### Table of change in volume per atom, distance to the site's neighbours and density of states near the Fermi level for nickel-doped crystals that contain platinum

The table below lists the change in volume per atom, distance to the site's neighbours and density of states near the Fermi level of 10 nickel-doped crystals that contain platinum, calculated with r2SCAN in the unnamed code.

\begin{tabular}{lrrrrr}
\hline
crystal & crystal structure & defect & change in volume (\%) & mean distance to neighbours (Å) & DOS within 0.4 eV of the Fermi level (states/eV per atom) \\
\hline
CoPtSi4 & R-3m & Ni-doped, cell of 24 atoms & 0.5 & 2.360 & 0.161 \\
AlCuPt2 & P4/mmm & Ni-doped, cell of 32 atoms & -0.2 & 2.681 & 0.291 \\
Nb3Pt & Pm-3n & Ni-doped, cell of 32 atoms & -0.7 & 2.844 & 1.049 \\
Ag3Pt & Cu3Au type & Ni-doped, cell of 32 atoms & -0.7 & 2.824 & 0.398 \\
MgPd2Pt5 & I4/mmm & Ni-doped, cell of 32 atoms & -0.8 & 2.750 & 0.965 \\
MnPt8 & I4/mmm & Ni-doped, cell of 27 atoms & -0.9 & 2.746 & 1.002 \\
PtMo3 & Pm-3n & Ni-doped, cell of 32 atoms & -0.9 & 2.722 & 0.973 \\
Pt2Si3 & P6\_3/mmc & Ni-doped, cell of 40 atoms & -1.2 & 2.405 & 0.261 \\
Cu3Pt & Cu3Au type & Ni-doped, cell of 32 atoms & -1.2 & 2.546 & 0.514 \\
PtSn2 & fluorite & Ni-doped, cell of 24 atoms & -1.3 & 2.731 & 0.337 \\
\hline
\end{tabular}

On the whole, distance to the site's neighbours increases along with density of states near the Fermi level: where the density of states near the Fermi level is higher, the distance to the site's neighbours is usually larger too. A counterexample is given by Ni-doped PtMo3 and Ni-doped Ag3Pt. Although Ni-doped PtMo3 has the higher density of states near the Fermi level (0.973 states/eV per atom against 0.398 states/eV per atom), a smaller distance to the site's neighbours is obtained for it (2.722 Å against 2.824 Å). Of all entries, Ni-doped Nb3Pt has the highest density of states near the Fermi level, at 1.049 states/eV per atom, while Ni-doped CoPtSi4 has the lowest density of states near the Fermi level, at 0.161 states/eV per atom.